This table gives calculated values, not measured ones: the net spin moment per atom and density of states near the Fermi level of 14 crystals of space group P4/mmm, obtained with LDA in FLEUR MaX-R8.1.

\begin{tabular}{lrr}
\hline
crystal & net moment per atom (μB) & DOS within 0.2 eV of the Fermi level (states/eV per atom) \\
\hline
Fe2CoNi & 1.13 & 1.594 \\
Mn2Fe5Co3 & 1.70 & 1.369 \\
NbAlCo6 & 0.15 & 1.267 \\
AlCo6W & 0.07 & 1.185 \\
Fe5Co3Ni2 & 1.91 & 1.178 \\
ScMn2CrN & 0.47 & 1.136 \\
ScTa2Fe & 0.13 & 1.048 \\
Mn2CrGaN & 0.37 & 0.997 \\
Fe5Co3Pt2 & 1.84 & 0.978 \\
ZrTa2Fe & 0.11 & 0.965 \\
HfTa2Fe & 0.10 & 0.879 \\
Fe5Co3Pd2 & 1.88 & 0.851 \\
Mn6ZnGeC2 & 0.70 & 0.849 \\
Ta2MnFe & 0.15 & 0.708 \\
\hline
\end{tabular}

The largest net spin moment per atom belongs to Fe5Co3Ni2 (1.91 μB), the smallest to AlCo6W (0.07 μB). In this table, the density of states near the Fermi level and the net spin moment per atom show no clear relation. In the series Fe5Co3Ni2 1.91 μB, Fe5Co3Pd2 1.88 μB, Fe5Co3Pt2 1.84 μB, one element moves down its group from entry to entry, and the net spin moment per atom decreases every time.